**Crystals of three elements: minimum direct gaps**

None of the values below were measured. The minimum direct gaps of these 11 crystals of three elements were calculated with GLLB-SC in GPAW. These values rest on structures that had already been relaxed with a different method, PBEsol. The column for mean atomic mass is the exception here: it is read off the formula, not computed.

\begin{tabular}{lrr}
\hline
crystal & minimum direct gap (eV) & mean atomic mass (u) \\
\hline
GaBAs2 (P-4m2) & 0.63 & 57.59 \\
CdHgS2 (P6\_3mc) & 0.99 & 94.28 \\
Pb2TeS (R-3m) & 1.14 & 143.51 \\
RuSbS (P2\_1/c) & 1.55 & 84.96 \\
InAlN2 (Cm) & 2.37 & 42.45 \\
Ba2PCl (R-3m) & 2.78 & 85.27 \\
MgSiP2 (Pna2\_1) & 3.27 & 28.58 \\
ZrTi3O8 (I-42m) & 4.66 & 30.23 \\
ZrTiO4 (P2/c) & 5.32 & 33.85 \\
SrCO3 (Pnma) & 7.87 & 29.53 \\
ZnSO4 (F-43m) & 8.01 & 26.91 \\
\hline
\end{tabular}

ZnSO4 tops the list for minimum direct gap with 8.01 eV, while GaBAs2 comes last with 0.63 eV. By and large, the larger the minimum direct gap, the lower the mean atomic mass. Pb2TeS and GaBAs2 go against this tendency. Pb2TeS has the larger minimum direct gap (1.14 eV against 0.63 eV), yet its mean atomic mass is higher than that of GaBAs2: 143.51 u compared with 57.59 u. A further case is ZrTiO4 set beside MgSiP2. Here the larger minimum direct gap belongs to ZrTiO4, 5.32 eV against 3.27 eV, yet ZrTiO4 comes out with a mean atomic mass of 33.85 u, which is higher than the 28.58 u of MgSiP2. For minimum direct gap, the 4 crystals that contain oxygen average 6.46 eV, against 1.82 eV for the others.